## Point defects in crystals that contain tungsten: change in volume per atom, density of states near the Fermi level and distance to the site's neighbours

Each row of the table is one of 9 point defects in crystals that contain tungsten, and the columns give the change in volume per atom, density of states near the Fermi level and distance to the site's neighbours. All values come from calculations with revTPSS, run in VASP 6.6.1.

\begin{tabular}{lrrrrr}
\hline
crystal & crystal structure & defect & change in volume (\%) & DOS within 0.4 eV of the Fermi level (states/eV per atom) & mean distance to neighbours (Å) \\
\hline
TaWMo2Si8 & Pmmm & 12.5\% In & 5.604 & 0.30 & 2.7693 \\
W2Si3Ge & I4\_1md & Sn-doped, cell of 24 atoms & 2.709 & 0.17 & 2.7234 \\
WSiGe & I4mm & 20\% Ta & 1.444 & 0.24 & 2.6777 \\
WP & I4\_1md & Se-doped, cell of 36 atoms & 0.798 & 0.51 & 2.5259 \\
W2MoC3 & P-6m2 & 16.7\% P & 5.845 & 0.22 & 2.4152 \\
ZrWC & P3m1 & Hf-doped, cell of 27 atoms & -0.302 & 0.54 & 2.2553 \\
TiWN & Cm & 11.1\% Zr & 1.550 & 0.40 & 2.1581 \\
RuWN & P4/nmm & 25\% C & 0.951 & 0.63 & 2.1000 \\
W3MoB8 & P3m1 & 12.5\% O & 12.347 & 0.31 & 2.0955 \\
\hline
\end{tabular}

In most cases, a crystal whose density of states near the Fermi level is higher has a change in volume per atom that is smaller, although there are exceptions. Compare W3MoB8 with 12.5% O with Sn-doped W2Si3Ge. Although W3MoB8 with 12.5% O has the higher density of states near the Fermi level (0.31 states/eV per atom, against 0.17 states/eV per atom for Sn-doped W2Si3Ge), its change in volume per atom of 12.347 % is larger than the 2.709 % of Sn-doped W2Si3Ge. Of all crystals in the table, RuWN with 25% C has the highest density of states near the Fermi level (0.63 states/eV per atom) and Sn-doped W2Si3Ge the lowest (0.17 states/eV per atom).